Calculated net spin moment per atom and work function of films with (010) faces

The following table gives calculated values for 7 films with (010) faces. The net spin moment per atom and work function were computed with PBEsol, and all runs were performed with SIESTA. Prior to these calculations, the crystal structures had been relaxed with PBE.

```
crystal        crystal structure    film  net moment per atom (μB)  work function (eV)
TiVO4(010)                  Cmmm   9.9 Å                       0.2                5.32
VNi2(010)                   Immm   5.3 Å                       0.3                4.15
CrNiTe2(010)                Imm2  17.1 Å                       0.8                4.48
Fe3CoNi2(010)               C2/m   5.4 Å                       2.0                4.51
Fe4Ni(010)                  Fmmm   8.0 Å                       2.3                4.56
FeCo(010)                 P2_1/m   4.0 Å                       2.3                4.66
MnFeCo2(010)                Immm   6.1 Å                       2.4                4.58
```

At the upper end of the range, TiVO4(010) reaches a work function of 5.32 eV. At the lower end stands VNi2(010), with 4.15 eV. For these crystals, net spin moment per atom and work function appear to vary independently of each other. Averaged over the 4 crystals that contain nickel, the work function is 4.42 eV. For the remaining crystals the mean is 4.85 eV.